Crystals of space group Imm2: Debye temperature, Poisson's ratio and band gap

I calculated the Debye temperature, Poisson's ratio and band gap for 7 crystals of space group Imm2 with PBEsol, using the unnamed code, and put the results in the table below.

```
crystal     elastic Debye temperature (K)  Poisson's ratio  band gap (eV)
Be4HgSe4S                          350.91             0.27            1.6
Zn3TeSeS                           271.38             0.31            1.1
Cd3TeSeS                           181.34             0.36            0.4
AlGaBSb3                           297.61             0.26            0.0
TaNbP2                             484.46             0.26            0.0
GaIn4Sb2P3                         253.09             0.29            0.0
Hg3TeSeS                           142.48             0.38            0.0
```

Crystals with a higher Poisson's ratio mostly have a lower Debye temperature, though not in every case. Be4HgSe4S doesn't fit that tendency. Its Poisson's ratio is higher than that of AlGaBSb3 (0.27 against 0.26), yet its Debye temperature is higher (350.91 K against 297.61 K). For Zn3TeSeS 0.31, Cd3TeSeS 0.36, Hg3TeSeS 0.38, where only one element is replaced by the next one down its group, the Poisson's ratio increases steadily. For the 3 crystals that contain tellurium, the mean Poisson's ratio is 0.35. For all the others it is 0.27.